# The maximum gap near the Fermi level and maximum atomic spin moment of point defects in crystals that contain oxygen

Calculations with r2SCANh in VASP yield the maximum gap near the Fermi level and maximum atomic spin moment of the 9 point defects in crystals that contain oxygen in the table. All structures used here had previously been relaxed with r2SCAN.

```
crystal     crystal structure                      defect  max. gap near the Fermi level (eV)  max. spin moment of an atom (μB)
LaAsO4                 I4_1/a  Ge-doped, cell of 24 atoms                                5.22                              0.19
LiIO3                    P6_3  Sn-doped, cell of 30 atoms                                3.13                              0.19
ZrO2                 P4_2/nmc  Cd-doped, cell of 48 atoms                                4.63                              0.23
K2Al2Sb2O7              P-3m1  Si-doped, cell of 26 atoms                                2.79                              0.24
CaWO4                  I4_1/a   V-doped, cell of 24 atoms                                3.95                              0.25
TaInO4                   P2/c                     6.25% P                                1.77                              0.34
ZrHf3O8                  Amm2  Nb-doped, cell of 24 atoms                                3.26                              0.78
NiO                 rock salt   H-doped, cell of 32 atoms                                1.75                              1.73
SnO2                 P4_2/mnm  Mn-doped, cell of 24 atoms                                2.21                              2.96
```

A larger maximum atomic spin moment mostly goes with a smaller maximum gap near the Fermi level. The tendency does not hold for V-doped CaWO4 and Sn-doped LiIO3: the maximum atomic spin moment of V-doped CaWO4 is larger (0.25 μB against 0.19 μB), but its maximum gap near the Fermi level, 3.95 eV, is larger than that of Sn-doped LiIO3, 3.13 eV.